Computed electron affinity and ionisation energy for single layers that contain tellurium

Below are the electron affinity and ionisation energy of 8 single layers that contain tellurium. All values were calculated with rev-vdW-DF2 in Quantum ESPRESSO.

```
crystal     electron affinity (eV)  ionisation energy (eV)
Sc2Te2Se                     5.100                    5.37
GeSb2Te3Se                   4.851                    5.26
InSiTe3                      4.584                    5.39
Bi2Sb2Te5S                   4.583                    5.28
BiSbTe3                      4.495                    5.30
SnBiSbTe4                    4.469                    5.18
GeSnBi4Te8                   4.455                    5.15
MoTeSe                       4.070                    5.21
```

At the top of the range in electron affinity stood Sc2Te2Se with 5.100 eV, and at the bottom MoTeSe with 4.070 eV. Crystals with a larger electron affinity mostly had a higher ionisation energy as well. A counterexample was GeSb2Te3Se compared with BiSbTe3. Its electron affinity of 4.851 eV exceeded the 4.495 eV of BiSbTe3, but its ionisation energy of 5.26 eV was lower than the 5.30 eV of BiSbTe3.